### Formation energy, density of states near the Fermi level, mean nearest-neighbour distance and density for a set of crystals that contain hafnium

The table lists formation energy, density of states near the Fermi level, mean nearest-neighbour distance and density for 12 crystals that contain hafnium, calculated with PBE in VASP.

<table>
<tr><th>crystal</th><th>formation energy (eV/atom)</th><th>DOS within 0.2 eV of the Fermi level (states/eV per atom)</th><th>mean nearest-neighbour distance (Å)</th><th>density (g/cm³)</th></tr>
<tr><td>Hf6GaSn (P-6m2)</td><td>-0.2200</td><td>0.569</td><td>3.080</td><td>12.43</td></tr>
<tr><td>Hf4ZnPbC2 (P-6m2)</td><td>-0.6318</td><td>0.390</td><td>2.474</td><td>12.10</td></tr>
<tr><td>Hf2TiMoN4 (P4mm)</td><td>-1.3411</td><td>0.493</td><td>2.126</td><td>10.59</td></tr>
<tr><td>ZrHfCrN3 (P3m1)</td><td>-1.3030</td><td>0.332</td><td>2.182</td><td>9.29</td></tr>
<tr><td>Hf2Ti2C3N (R3m)</td><td>-1.1467</td><td>0.185</td><td>2.215</td><td>9.28</td></tr>
<tr><td>HfAl (P4/mmm)</td><td>-0.3498</td><td>0.738</td><td>2.975</td><td>9.05</td></tr>
<tr><td>Hf3As2S3 (P-62m)</td><td>-1.0950</td><td>0.157</td><td>2.587</td><td>7.88</td></tr>
<tr><td>HfTi3VN5 (R3m)</td><td>-1.5645</td><td>0.499</td><td>2.133</td><td>7.46</td></tr>
<tr><td>HfTi3VN5 (Cm)</td><td>-1.5859</td><td>0.425</td><td>2.077</td><td>7.41</td></tr>
<tr><td>Ca3Hf3Al2C2 (P-4m2)</td><td>-0.1533</td><td>0.340</td><td>2.494</td><td>5.93</td></tr>
<tr><td>HfTi2PbS6 (P4/mmm)</td><td>-0.7227</td><td>0.575</td><td>2.540</td><td>5.55</td></tr>
<tr><td>HfMoS5 (Pm)</td><td>-0.5730</td><td>0.412</td><td>2.370</td><td>4.26</td></tr>
</table>

The mean nearest-neighbour distance is largest for Hf6GaSn (3.080 Å) and smallest for HfTi3VN5 (Cm) (2.077 Å). Sorting by mean nearest-neighbour distance roughly sorts by formation energy as well, with higher formation energies mostly among crystals of larger mean nearest-neighbour distance. An exception: Hf3As2S3 has a larger mean nearest-neighbour distance than HfMoS5 (2.587 Å against 2.370 Å), yet its formation energy is lower (-1.0950 eV/atom against -0.5730 eV/atom).